The net spin moment per atom and formation energy of crystals that contain europium

We calculated the net spin moment per atom and formation energy of 16 crystals that contain europium. The calculations used PBE+U and were run in VASP.

<table>
<tr><th>crystal</th><th>structure</th><th>net moment per atom (μB)</th><th>formation energy (eV/atom)</th></tr>
<tr><td>EuLuWC2</td><td>Pnma</td><td>0.0</td><td>−0.03</td></tr>
<tr><td>Eu4Fe3C6</td><td>R-3m</td><td>2.0</td><td>0.63</td></tr>
<tr><td>Eu2Mg17Ir4</td><td>I-42m</td><td>0.6</td><td>−0.20</td></tr>
<tr><td>EuY2O4</td><td>spinel</td><td>1.0</td><td>−3.75</td></tr>
<tr><td>Eu2GaPt9</td><td>Cmmm</td><td>0.0</td><td>−0.62</td></tr>
<tr><td>Eu4Ga16Rh3</td><td>P4/mmm</td><td>0.0</td><td>−0.50</td></tr>
<tr><td>Ba2EuGe2</td><td>P4_32_12</td><td>0.0</td><td>−0.53</td></tr>
<tr><td>EuAl8Fe4</td><td>I4/mmm</td><td>0.1</td><td>−0.33</td></tr>
<tr><td>EuInClO2</td><td>Cmcm</td><td>1.4</td><td>−2.33</td></tr>
<tr><td>Eu2FeF6</td><td>Cmce</td><td>1.1</td><td>−3.60</td></tr>
<tr><td>EuPd6Si6</td><td>Ibam</td><td>0.5</td><td>−0.63</td></tr>
<tr><td>Eu6Mg5C</td><td>R-3c</td><td>3.7</td><td>0.07</td></tr>
<tr><td>Eu2ReMo3</td><td>P6_3/mmc</td><td>2.4</td><td>0.59</td></tr>
<tr><td>LaEuZn5Sn</td><td>Cmcm</td><td>0.0</td><td>−0.41</td></tr>
<tr><td>EuCu2GeSe4</td><td>P3_121</td><td>0.9</td><td>−0.91</td></tr>
<tr><td>EuSi2Sn2</td><td>P4_2mc</td><td>0.0</td><td>0.00</td></tr>
</table>

Here the formation energy and the net spin moment per atom seem unrelated. Neither tracks the other in a clear way. The 3 crystals that contain carbon have a mean net spin moment per atom of 1.9 μB. The others have a mean of 0.6 μB.